The table lists the density and maximum zone-centre phonon frequency without LO shift of 8 crystals that contain sulfur, calculated with vdW-DF-cx in VASP.

```
crystal  structure  density (g/cm³)  max. phonon at Γ, no LO shift (cm⁻¹)
MoTeS          R3m             6.81                                   408
CdSnS2      P4/mmm             5.61                                   199
Zn2TeS         R3m             5.07                                   294
MgS       wurtzite             2.06                                   337
ZrS2     CdI2 type             3.90                                   325
SnPbSeS        R3m             6.92                                   189
SiS2     CdI2 type             2.83                                   566
CdPbS2      P4/mmm             6.92                                   192
```

The table shows a broad inverse relation between maximum zone-centre phonon frequency without LO shift and density: a higher maximum zone-centre phonon frequency without LO shift usually accompanies a lower density. A deviation: MoTeS has maximum zone-centre phonon frequency without LO shift 408 cm⁻¹ and density 6.81 g/cm³, while Zn2TeS has maximum zone-centre phonon frequency without LO shift 294 cm⁻¹ and density 5.07 g/cm³. Although the maximum zone-centre phonon frequency without LO shift of MoTeS is higher, its density is higher.